The mean nearest-neighbour distance, effective electron mass and density of 16 crystals that contain antimony were calculated with PBEsol by means of the unnamed code. The values are reported in the table below. The column of mean atomic masses is derived from the formulae and does not depend on the calculations.

\begin{tabular}{lrrrrr}
\hline
crystal & structure & mean nearest-neighbour distance (Å) & electron mass (mₑ) & density (g/cm³) & mean atomic mass (u) \\
\hline
NbGa2SbO8 & Cm & 1.8984 & 0.439 & 5.35 & 40.18 \\
Li7SbO6 & R3 & 1.9193 & 0.651 & 3.42 & 19.02 \\
ScAl2SbO6 & R3 & 1.9427 & 0.774 & 5.11 & 31.67 \\
MgSb2O6 & C2/m & 1.9434 & 0.279 & 5.39 & 40.42 \\
LiSbO3 & R-3 & 2.0017 & 0.428 & 5.15 & 35.34 \\
LaSbO4 & Cmc2\_1 & 2.0389 & 0.530 & 6.63 & 54.11 \\
ScPb2SbO6 & Amm2 & 2.0793 & 0.516 & 8.35 & 67.71 \\
Ga4SbAsP2 & I-4 & 2.4065 & 0.064 & 4.94 & 67.19 \\
Ga3SbAsP & Cm & 2.4209 & 0.037 & 5.14 & 72.80 \\
Mg2Ge2Sb3P & C2 & 2.5064 & 0.069 & 4.31 & 73.77 \\
Al3InSb2As2 & C2 & 2.5362 & 0.081 & 4.53 & 73.64 \\
ZrCoSb & half-Heusler & 2.6076 & 1.693 & 8.27 & 90.64 \\
Li2YSbTeSe3 & Pm & 2.7803 & 0.314 & 5.16 & 73.63 \\
Na4Sb4Se7S & R3m & 2.8664 & 0.168 & 4.84 & 72.74 \\
SrCaMg4Sb4 & P2/m & 2.9289 & 0.286 & 4.12 & 71.20 \\
Cs3K2AgSb2 & R-3m & 3.3013 & 0.185 & 4.29 & 103.54 \\
\hline
\end{tabular}

At one end of the range lies Cs3K2AgSb2, with a mean nearest-neighbour distance of 3.3013 Å, and at the other end lies NbGa2SbO8, with a mean nearest-neighbour distance of 1.8984 Å. The mean atomic mass and the mean nearest-neighbour distance are broadly related in the same sense, a higher mean atomic mass usually going with a larger mean nearest-neighbour distance. Comparison of Mg2Ge2Sb3P with SrCaMg4Sb4 shows a departure from this pattern. The mean atomic mass of Mg2Ge2Sb3P is higher (73.77 u compared with 71.20 u), whereas its mean nearest-neighbour distance is smaller (2.5064 Å compared with 2.9289 Å).